# Values of band gaps for a set of crystals that contain phosphorus

For 8 crystals that contain phosphorus, I calculated the band gaps with revTPSS in VASP, and the results are in the table below. The crystal structures were relaxed with r2SCAN before these calculations. Keep in mind that the mean atomic mass comes from the formula, not from the calculations.

| crystal | band gap (eV) | mean atomic mass (u) |
|---|---|---|
| Al6PN5 (Cm) | 0.7 | 21.91 |
| Ru4GeP (P4mm) | 0.0 | 84.65 |
| CaTaPd4P4 (C2/m) | 0.0 | 77.06 |
| In3AsP2 (Imm2) | 0.4 | 80.22 |
| FePO4 (P3_121) | 1.5 | 25.14 |
| Nb4AsP3 (C2) | 0.0 | 67.43 |
| Na3P (P6_3/mmc) | 0.6 | 24.99 |
| In4Sb2PN (R3m) | 0.0 | 93.47 |

Broadly speaking, a crystal with a higher mean atomic mass has a smaller band gap, but the pattern is not strict. Against this, In3AsP2 has a higher mean atomic mass than Nb4AsP3 (80.22 u against 67.43 u), while its band gap is larger: 0.4 eV against 0.0 eV. Although FePO4 and Na3P are nearly matched in mean atomic mass (25.14 u and 24.99 u), their band gap is quite different, 1.5 eV for FePO4 and 0.6 eV for Na3P.